# Table of bulk modulus and volume per atom for crystals of four elements

Table 1 lists the bulk modulus and volume per atom of 8 crystals of four elements. I calculated all values with PET-OMat-S in UPET.

```
crystal,structure,bulk modulus (GPa),volume per atom (Å³)
TiNb2CN2,I4mm,273,10.796
HfTi5Cr2N8,I4/mmm,245,9.766
Al3CoNiPt,P4mm,171,12.786
La2Pt2SiGe,Imm2,99,22.889
LiAg3Pt2H4,C2,79,11.751
MnCuTeSe,R3m,65,20.016
LiAg2PS4,I-42m,43,21.644
Zn2Cd2Te3Se,Pmm2,40,31.202
```

As a rule, though not without exception, a crystal with a larger volume per atom has a lower bulk modulus here. The trend breaks down for La2Pt2SiGe relative to MnCuTeSe. Its volume per atom is larger, at 22.889 Å³ against 20.016 Å³, but its bulk modulus is higher, at 99 GPa against 65 GPa. Of the crystals in the table, TiNb2CN2 has the highest bulk modulus, 273 GPa, and Zn2Cd2Te3Se has the lowest, 40 GPa.